Calculated elastic constant C13 and minimum optical phonon frequency of crystals that contain oxygen

Calculated values of elastic constant C13 and minimum optical phonon frequency are given for 9 crystals that contain oxygen. All calculations were carried out in MACE at the MACE-MPA-0 level.

```
crystal    structure  C13 (GPa)  min. optical phonon at Γ (cm⁻¹)
HfNbO4        P4/mmm        135                           -167.4
LaScAl2O6      P-3m1        135                            106.0
ZrHfVGeO8        I-4        116                             69.2
MnCdSn2O6         R3         87                            110.6
Sr3Al2O6      I4/mmm         59                             97.4
Na2VBiO6          R3         50                            102.0
Gd2YO2        I4/mmm         39                             60.7
RbLiBi2O6         R3         30                             86.4
BaNa2SnO4      P-6m2         19                             38.0
```

At the upper end of the range of minimum optical phonon frequency lies MnCdSn2O6 with 110.6 cm⁻¹. At the lower end lies HfNbO4 with -167.4 cm⁻¹. The minimum optical phonon frequency and the elastic constant C13 appear to be unrelated for the crystals listed here.

Negative frequencies in the table above stand for imaginary phonon frequencies, and their presence means that the structure is not stable in the form considered.